You'll find 12 crystals of space group P4/mmm that contain oxygen listed below together with their lattice parameter a, formation energy, elastic constant C33 and bulk modulus, each calculated with SevenNet-0+D3(BJ) using SevenNet.

<table>
<tr><th>crystal</th><th>a (Å)</th><th>formation energy (eV/atom)</th><th>C33 (GPa)</th><th>bulk modulus (GPa)</th></tr>
<tr><td>Ba2TiPbO6</td><td>5.85</td><td>−2.502</td><td>233.5</td><td>129.2</td></tr>
<tr><td>Ba2HfPbO6</td><td>4.26</td><td>−2.666</td><td>265.1</td><td>130.7</td></tr>
<tr><td>KLaSn2O6</td><td>4.07</td><td>−2.261</td><td>275.2</td><td>142.3</td></tr>
<tr><td>Sr2TaInO6</td><td>4.09</td><td>−2.718</td><td>267.0</td><td>152.0</td></tr>
<tr><td>Ba2TaAlO6</td><td>4.02</td><td>−3.083</td><td>222.9</td><td>155.2</td></tr>
<tr><td>NaSn2BiO6</td><td>4.04</td><td>−1.568</td><td>311.4</td><td>156.2</td></tr>
<tr><td>LiSn2BiO6</td><td>4.03</td><td>−1.508</td><td>317.2</td><td>159.0</td></tr>
<tr><td>NaZr2BiO6</td><td>4.12</td><td>−2.510</td><td>320.6</td><td>164.4</td></tr>
<tr><td>NaHf2BiO6</td><td>4.07</td><td>−2.694</td><td>335.5</td><td>168.5</td></tr>
<tr><td>SrCaHf2O6</td><td>4.10</td><td>−3.426</td><td>348.3</td><td>169.6</td></tr>
<tr><td>LiTi2BiO6</td><td>3.85</td><td>−2.450</td><td>300.9</td><td>185.0</td></tr>
<tr><td>ZrAl2PbO6</td><td>3.72</td><td>−2.615</td><td>337.6</td><td>209.5</td></tr>
</table>

There is a general tendency for the bulk modulus to be higher where the elastic constant C33 is higher. NaZr2BiO6 has a higher elastic constant C33 than LiTi2BiO6 (320.6 GPa against 300.9 GPa), but its bulk modulus, 164.4 GPa, is lower than that of LiTi2BiO6, 185.0 GPa. Of all the crystals here, SrCaHf2O6 has the highest elastic constant C33 (348.3 GPa) and Ba2TaAlO6 the lowest (222.9 GPa). These results don't show whether each crystal can be made, and a few of them have only ever existed on paper.